We report the distance to the site's neighbours and change in volume per atom of 14 indium-doped crystals. All values were obtained from PBEsol calculations performed with GPAW.

| crystal | crystal structure | defect | mean distance to neighbours (Å) | change in volume (%) |
|---|---|---|---|---|
| ZnAl2 | P-3m1 | In-doped, cell of 24 atoms | 2.90 | 2.5 |
| Al12W | Im-3 | In-doped, cell of 26 atoms | 2.90 | 1.6 |
| ZnTe | wurtzite | In-doped, cell of 36 atoms | 2.86 | 2.3 |
| GePbTeS | R3m | In-doped, cell of 28 atoms | 2.70 | −1.4 |
| Si3Ge12Sn | Pm | In-doped, cell of 32 atoms | 2.61 | 1.3 |
| MgZn2CdS4 | Amm2 | In-doped, cell of 32 atoms | 2.60 | 1.8 |
| Cu2ZnSnSe4 | I-4 | In-doped, cell of 32 atoms | 2.59 | −0.3 |
| Ge | P6_3/mmc | In-doped, cell of 32 atoms | 2.56 | 1.1 |
| SiGe | P-6m2 | In-doped, cell of 36 atoms | 2.54 | 1.4 |
| Si7Ge | Pm | In-doped, cell of 32 atoms | 2.53 | 1.3 |
| CdS | zinc blende | In-doped, cell of 32 atoms | 2.52 | 1.1 |
| Si5GeSnC5 | Cm | In-doped, cell of 36 atoms | 2.16 | 2.1 |
| CoF2 | P4_2/mnm | In-doped, cell of 24 atoms | 2.09 | 3.8 |
| SiGeO4 | Cmmm | In-doped, cell of 24 atoms | 2.07 | 7.5 |

A comparison of the distance to the site's neighbours with the change in volume per atom yields no discernible pattern across this set. The change in volume per atom ranges from −1.4 % for In-doped GePbTeS to 7.5 % for In-doped SiGeO4.